For 8 crystals of space group Cm, the volume per atom, estimated Vickers hardness and longitudinal speed of sound were calculated with PET-MAD-S 1.6 using UPET, and the results are collected in the table below. The mean atomic mass is derived from the formula alone and is included for reference.

| crystal | volume per atom (Å³) | estimated Vickers hardness (GPa) | longitudinal speed of sound (km/s) | mean atomic mass (u) |
|---|---|---|---|---|
| Ga4SbAsP2 | 22.891 | 6.13 | 4.94 | 67.2 |
| Al3GaPN3 | 12.656 | 13.40 | 8.70 | 28.0 |
| B4SbAsP2 | 13.655 | 18.24 | 8.11 | 37.7 |
| AlIn4Sb3As2 | 31.039 | 3.50 | 3.86 | 100.1 |
| Al2Ga3In3Sb8 | 31.305 | 3.60 | 3.84 | 98.9 |
| Al4SbAsP2 | 23.202 | 5.75 | 5.99 | 45.8 |
| AlGa2In3P6 | 22.929 | 5.92 | 5.43 | 58.1 |
| AlGaIn3P5 | 23.445 | 5.57 | 5.30 | 59.6 |

Of the crystals listed, B4SbAsP2 has the highest estimated Vickers hardness (18.24 GPa) and AlIn4Sb3As2 the lowest (3.50 GPa). Sorting the table by estimated Vickers hardness shows the volume per atom generally decreasing, with some exceptions. B4SbAsP2 and Al3GaPN3 go against this tendency. B4SbAsP2 has the higher estimated Vickers hardness (18.24 GPa against 13.40 GPa), yet its volume per atom is larger (13.655 Å³ against 12.656 Å³). Averaged over the 4 crystals that contain indium, the estimated Vickers hardness is 4.65 GPa. The remaining crystals average 10.88 GPa.